We calculated the maximum atomic spin moments of 8 crystals of four elements. The method was BLYP, and the program was SIESTA. The results are in the table. Before these calculations, the structures were relaxed with PBEsol. No calculation was needed for the mean atomic mass. The formula fixed it.

| crystal | mean atomic mass (u) | max. spin moment of an atom (μB) |
|---|---|---|
| TaRuPb2O6 (P4/mmm) | 79.24 | 0.618 |
| TiNbV2Se8 (Cmm2) | 72.87 | 1.248 |
| CrWMoN3 (R32) | 62.30 | 1.761 |
| Ca3VAs2C (P-6m2) | 47.58 | 2.030 |
| FeAg2GeSe4 (Pmn2_1) | 82.51 | 3.280 |
| FeCuSO (Cm) | 41.86 | 3.333 |
| BaYMn2O5 (P4/mmm) | 46.23 | 3.525 |
| LiFePO4 (Pnma) | 22.54 | 3.607 |

We saw a tendency in the table. Where the mean atomic mass was higher, the maximum atomic spin moment was mostly smaller. The tendency failed for FeAg2GeSe4 and TiNbV2Se8. FeAg2GeSe4 had a higher mean atomic mass (82.51 u against 72.87 u). But its maximum atomic spin moment of 3.280 μB was larger than the 1.248 μB of TiNbV2Se8.

Of all the crystals, LiFePO4 reached the largest maximum atomic spin moment: 3.607 μB. TaRuPb2O6 had the smallest maximum atomic spin moment: 0.618 μB. Among the crystals that contain iron, 3 in all, the maximum atomic spin moment averaged 3.407 μB. The remaining crystals averaged 1.836 μB.